## The volume per atom and lattice parameter c of crystals of space group P-31m that contain nitrogen compared

Consider the 6 crystals of space group P-31m that contain nitrogen in the table below, whose volume per atom and lattice parameter c have been obtained from PBEsol calculations run in GPAW.

| crystal | volume per atom (Å³) | c (Å) |
|---|---|---|
| Nb6C5N | 10.84 | 5.31 |
| Fe2N | 9.10 | 4.30 |
| Nb2N | 13.12 | 4.94 |
| V2N | 10.27 | 4.51 |
| Zr6C5N | 12.52 | 5.37 |
| Mn2FeC6N6 | 12.96 | 6.43 |

Broadly speaking, the crystals with a larger lattice parameter c are also those with a larger volume per atom, though the link is a tendency rather than a rule. Zr6C5N and Nb2N go against this tendency. Zr6C5N has the larger lattice parameter c (5.37 Å against 4.94 Å), yet its volume per atom is smaller: 12.52 Å³ against 13.12 Å³. The volume per atom is largest for Nb2N, at 13.12 Å³, and smallest for Fe2N, at 9.10 Å³.